# Crystals that contain antimony: longitudinal speed of sound, bulk modulus and Poisson's ratio

I computed longitudinal speed of sound, bulk modulus and Poisson's ratio for 6 crystals that contain antimony with PET-MAD-S 1.6, using UPET. The results are in the table. I took the mean atomic mass from the formula, not from the calculations.

| crystal | structure | mean atomic mass (u) | longitudinal speed of sound (km/s) | bulk modulus (GPa) | Poisson's ratio |
|---|---|---|---|---|---|
| Al5SbP4 | Imm2 | 38 | 6.672 | 71.6 | 0.26 |
| Zn2Si2SbAsP2 | P1 | 56 | 5.504 | 70.8 | 0.24 |
| Ga4SbAsP2 | Cm | 67 | 4.943 | 64.9 | 0.24 |
| Al3Ga2InSb4P2 | C2 | 74 | 4.666 | 56.7 | 0.26 |
| Ga2In2SbAs3 | R3m | 89 | 4.137 | 55.1 | 0.28 |
| AlGaIn4Sb6 | Cm | 107 | 3.739 | 44.6 | 0.28 |

The crystal first in mean atomic mass is last in longitudinal speed of sound, and so on down the list, with no exception. Of all entries, Al5SbP4 has the highest longitudinal speed of sound (6.672 km/s) and AlGaIn4Sb6 the lowest (3.739 km/s). Mean longitudinal speed of sound: 4.181 km/s for the 3 crystals that contain indium, 5.706 km/s for the rest.